We calculated the band gaps of 8 crystals that contain rubidium with HSE06@PBE. The calculations were run in GPAW, and the results are collected in the table below. Before these calculations, the structures had been relaxed with another method, PBEsol. The mean atomic mass needs no calculation of this kind, since it is fixed by the formula of each crystal.

| crystal | structure | mean atomic mass (u) | band gap (eV) |
|---|---|---|---|
| RbNaO | P4/nmm | 41 | 2.18 |
| Cs5RbF6 | P-3m1 | 72 | 7.51 |
| Rb2TeO3 | C2/m | 58 | 4.83 |
| RbLaTa2O7 | P4/mmm | 63 | 4.11 |
| Rb2KAuO | P4/mmm | 85 | 1.50 |
| RbYO2 | R-3m | 52 | 5.34 |
| Rb2S3 | Cmc2_1 | 53 | 2.36 |
| CsRbO2 | Pmmm | 63 | 3.48 |

The band gap does not follow the mean atomic mass in any clear way across the crystals listed.